**The band gaps of crystals that contain tin**

Calculations with PBEsol in Quantum ESPRESSO gave the band gaps of 8 crystals that contain tin, which are listed in the table. Keep in mind where the structures come from. They were relaxed earlier with rev-vdW-DF2. The mean atomic mass comes straight from the formula. It is not an output of the calculations.

| crystal | structure | mean atomic mass (u) | band gap (eV) |
|---|---|---|---|
| Sn4TeSeS2 | Pm | 93.2 | 0.35 |
| ZnSn7O8 | Cm | 64.0 | 0.41 |
| BaSnO2 | Pma2 | 72.0 | 1.67 |
| Sn5O6 | P2_1/c | 62.7 | 1.67 |
| CdSnO2 | P4mm | 65.8 | 0.00 |
| GeSnO2 | P4/nmm | 55.8 | 0.39 |
| GeSn3O4 | Cm | 61.6 | 1.26 |
| SnPbO2 | Pma2 | 89.5 | 1.45 |

In this table, knowing the mean atomic mass of a crystal tells you little about its band gap. The two are not clearly linked. Band gaps calculated with PBEsol are usually smaller than measured ones.